Comparing density and lattice parameter a across crystals with the fluorite structure

We used VASP 6.6.1 with rev-vdW-DF2 to calculate the density and lattice parameter a of 9 crystals with the fluorite structure. The table shows what came out. Unlike the other columns, the mean atomic mass is taken from the formula and not from the calculations.

| crystal | density (g/cm³) | mean atomic mass (u) | a (Å) |
|---|---|---|---|
| SnO2 | 7.514 | 50.24 | 5.11 |
| MoO2 | 7.087 | 42.65 | 4.93 |
| CuN2 | 5.591 | 30.52 | 4.77 |
| GeF2 | 4.423 | 36.88 | 5.50 |
| CoCl2 | 3.908 | 43.28 | 6.04 |
| TiH2 | 3.875 | 16.63 | 4.41 |
| SnCl2 | 3.839 | 63.20 | 6.90 |
| FeCl2 | 3.627 | 42.25 | 6.15 |
| CO2 | 3.250 | 14.67 | 4.48 |

When we compare the lattice parameter a with the mean atomic mass, we see that a larger lattice parameter a usually comes with a higher mean atomic mass. One case that goes against this is FeCl2 compared with SnO2. With a lattice parameter a of 6.15 Å against 5.11 Å, FeCl2 has the larger lattice parameter a, but its mean atomic mass of 42.25 u is lower than the 50.24 u of SnO2.